Maximum shift of a host atom, density of states near the Fermi level and defect formation energy of titanium vacancies

This table covers 18 titanium vacancies. For each crystal it gives the maximum shift of a host atom, density of states near the Fermi level and defect formation energy. The values come from calculations with PBEsol in VASP 6.6.1.

| crystal | crystal structure | defect | max. shift of a host atom (Å) | DOS within 0.4 eV of the Fermi level (states/eV per atom) | defect formation energy (eV) |
|---|---|---|---|---|---|
| ZrTiSi2 | P2_1/m | Ti vacancy, cell of 31 atoms | 0.115 | 0.45 | 3.55 |
| Hf2TiCN2 | P-3m1 | Ti vacancy, cell of 23 atoms | 0.100 | 0.20 | 3.89 |
| Ti2Al12WMo | I4/mmm | Ti vacancy, cell of 31 atoms | 0.125 | 0.40 | 2.86 |
| TiNbC2 | R-3m | Ti vacancy, cell of 27 atoms | 0.078 | 0.28 | 7.04 |
| TiVBe4 | F-43m | Ti vacancy, cell of 23 atoms | 0.161 | 0.81 | 3.44 |
| ZrTiN2 | P4/mmm | Ti vacancy, cell of 31 atoms | 0.121 | 0.40 | 3.09 |
| TiFe | CsCl type | Ti vacancy, cell of 31 atoms | 0.099 | 0.51 | 4.10 |
| Ti2Ni | antifluorite | Ti vacancy, cell of 23 atoms | 0.190 | 1.54 | 1.44 |
| HfTi3Be4Si4 | P2/m | Ti vacancy (site 3 of 3), cell of 23 atoms | 0.132 | 0.36 | 3.66 |
| ZrTi3P2Te4 | – | Ti vacancy (site 2 of 3), sheet, cell of 19 atoms | 0.404 | 0.52 | 3.74 |
| Ti2SnB | P6_3/mmc | Ti vacancy, cell of 31 atoms | 0.107 | 0.53 | 5.50 |
| ZrTiPTe2 | – | Ti vacancy, sheet, cell of 34 atoms | 0.085 | 0.53 | 4.04 |
| Ti8C5 | R-3m | Ti vacancy (4-fold site), cell of 25 atoms | 0.100 | 0.60 | 6.39 |
| TiNbAlC | P-6m2 | Ti vacancy, cell of 31 atoms | 0.072 | 0.38 | 5.16 |
| TiAl2 | Pmmn | Ti vacancy, cell of 23 atoms | 0.221 | 0.72 | 1.71 |
| TiNiSi2 | Pmmn | Ti vacancy, cell of 31 atoms | 0.331 | 0.47 | 1.79 |
| TiTaNbN3 | P-6 | Ti vacancy, cell of 35 atoms | 0.128 | 0.30 | 6.49 |
| Ti2AlN | P6_3/mmc | Ti vacancy, cell of 31 atoms | 0.076 | 0.45 | 3.88 |

The highest defect formation energy in the table belongs to the Ti vacancy in TiNbC2, at 7.04 eV. The lowest belongs to the Ti vacancy in Ti2Ni, at 1.44 eV. As a rule, a larger maximum shift of a host atom goes with a lower defect formation energy in this table. Not every pair follows the trend. For the Ti vacancy in TiTaNbN3, the maximum shift of a host atom is 0.128 Å and the defect formation energy is 6.49 eV. For the Ti vacancy in Ti2AlN, they are 0.076 Å and 3.88 eV. So the Ti vacancy in TiTaNbN3 has the larger maximum shift of a host atom but the higher defect formation energy. The Ti vacancy in ZrTi3P2Te4 and the Ti vacancy in Ti2Al12WMo also depart from the tendency: the Ti vacancy in ZrTi3P2Te4 has the larger maximum shift of a host atom (0.404 Å against 0.125 Å), yet its defect formation energy is higher (3.74 eV against 2.86 eV). Compare the Ti vacancy in TiFe with the Ti vacancy in Ti8C5. The maximum shift of a host atom is almost equal, 0.099 Å against 0.100 Å. The defect formation energy is not, 4.10 eV against 6.39 eV.